For this numerical experiment the density, maximum zone-centre phonon frequency without LO shift and mean nearest-neighbour distance of 16 crystals that contain silicon were calculated with MACE-MPA-0, using MACE, and the results are collected in the following table. The column giving the mean atomic mass is determined by the formula of each crystal rather than by the calculations.

```
crystal          structure  mean atomic mass (u)  density (g/cm³)  max. phonon at Γ, no LO shift (cm⁻¹)  mean nearest-neighbour distance (Å)
MgSiO3                 R-3                 20.08             3.69                                   752                                1.829
NbSiN2                P3m1                 37.25             5.46                                   891                                1.852
HfSiSn2O8               Pm                 47.67             6.94                                   803                                1.954
SiSn6O8              F-43m                 57.89             5.06                                   763                                1.961
SrSi2PbO6           P4/mmm                 44.70             7.17                                   629                                2.015
TaSi3Ge2C2              Cm                 54.31             6.33                                   695                                2.051
SiSn3C2               P3m1                 68.04             5.94                                   865                                2.167
W2SiC                 Pmm2                101.94            12.76                                   372                                2.282
SiGe                P2_1/m                 50.36             3.85                                   411                                2.387
NiRuSiGe                Pm                 65.12             7.90                                   351                                2.391
Nb3Co2Ni2Si5          Pmm2                 54.53             6.14                                   307                                2.392
NiIrSi        half-Heusler                 93.00            10.78                                   230                                2.407
Ta3Co3SiGe2            P-6                 99.22            11.93                                   386                                2.437
TiNbSi4               C2/m                 42.19             4.79                                   396                                2.501
YRh2Si2             I4/mmm                 70.18             7.03                                   416                                2.551
Hf2TiTaSi4            Pmm2                 87.27             8.77                                   372                                2.649
```

Crystals with a larger mean nearest-neighbour distance tend to have a lower maximum zone-centre phonon frequency without LO shift, although the trend is not strict. One pair that departs from this trend is YRh2Si2 and NiRuSiGe. Although the mean nearest-neighbour distance of YRh2Si2 is larger (2.551 Å compared with 2.391 Å), its maximum zone-centre phonon frequency without LO shift of 416 cm⁻¹ is higher than the 351 cm⁻¹ found for NiRuSiGe. For the 3 crystals that contain tin, the mean maximum zone-centre phonon frequency without LO shift is 810 cm⁻¹, and for all other crystals in the table it is 478 cm⁻¹. At the upper end of the maximum zone-centre phonon frequency without LO shift values stands NbSiN2 with 891 cm⁻¹, and at the lower end stands NiIrSi with 230 cm⁻¹.